The table gives minimum optical phonon frequency and longitudinal speed of sound for 9 crystals of space group I4/mmm that contain aluminium, calculated with MACE-MPA-0 in MACE.

| crystal | min. optical phonon at Γ (cm⁻¹) | longitudinal speed of sound (km/s) |
|---|---|---|
| NbAl5Ni2 | 136.6 | 7.27 |
| Al3Ru4Mo | 138.8 | 7.01 |
| TaAl3 | 176.0 | 6.65 |
| Mn2Al | 156.4 | 6.37 |
| Al2CoNi2 | 148.8 | 6.35 |
| Sc2Al4FeGe2 | 91.5 | 6.33 |
| ThAl8Fe4 | 96.9 | 6.16 |
| Al3Fe4 | 124.0 | 6.10 |
| NbAl5Pt2 | 56.2 | 5.22 |

Minimum optical phonon frequency ranges from 56.2 cm⁻¹ for NbAl5Pt2 to 176.0 cm⁻¹ for TaAl3. Broadly, minimum optical phonon frequency rises with longitudinal speed of sound.

The tendency fails for NbAl5Ni2 and Mn2Al: longitudinal speed of sound 7.27 km/s against 6.37 km/s, minimum optical phonon frequency 136.6 cm⁻¹ against 156.4 cm⁻¹. The crystal with the higher longitudinal speed of sound, NbAl5Ni2, has the lower minimum optical phonon frequency. The tendency likewise fails for Sc2Al4FeGe2 against Al3Fe4: a higher longitudinal speed of sound (6.33 km/s against 6.10 km/s) goes with a lower minimum optical phonon frequency (91.5 cm⁻¹ against 124.0 cm⁻¹). With longitudinal speed of sound 6.37 km/s for Mn2Al and 6.33 km/s for Sc2Al4FeGe2, the two are close, yet their minimum optical phonon frequencies differ clearly: 156.4 cm⁻¹ against 91.5 cm⁻¹.